Mean nearest-neighbour distance, density and Fermi velocity, calculated for crystals of two elements

This brief covers 12 crystals of two elements. Their mean nearest-neighbour distance, density and Fermi velocity were calculated with rSCAN, run in VASP 6.6.1.

| crystal | mean nearest-neighbour distance (Å) | density (g/cm³) | mean Fermi velocity (×10⁵ m/s) |
|---|---|---|---|
| CrN (NiAs type) | 2.012 | 6.84 | 3.750 |
| HfN (rock salt) | 2.254 | 13.97 | 11.220 |
| RuSi2 (fluorite) | 2.441 | 5.83 | 6.088 |
| AlPd (CsCl type) | 2.643 | 7.79 | 10.993 |
| TiAl3 (I4/mmm) | 2.703 | 3.42 | 4.925 |
| ZrAs (rock salt) | 2.727 | 6.80 | 7.380 |
| Al3Pt (Cu3Au type) | 2.756 | 7.74 | 6.868 |
| NbMo (Cmmm) | 2.777 | 9.35 | 7.790 |
| LuPt3 (Cu3Au type) | 2.871 | 18.87 | 4.173 |
| SiPb (I-4m2) | 2.886 | 8.08 | 12.260 |
| ZrHf (WC type) | 3.150 | 9.83 | 3.667 |
| YCd (CsCl type) | 3.234 | 6.42 | 4.141 |

The density of LuPt3 is the highest in the table, at 18.87 g/cm³, and that of TiAl3 the lowest, at 3.42 g/cm³. The density does not follow the mean nearest-neighbour distance in any clear way here. LuPt3 and SiPb have nearly the same mean nearest-neighbour distance (2.871 Å and 2.886 Å) but clearly different density: 18.87 g/cm³ against 8.08 g/cm³.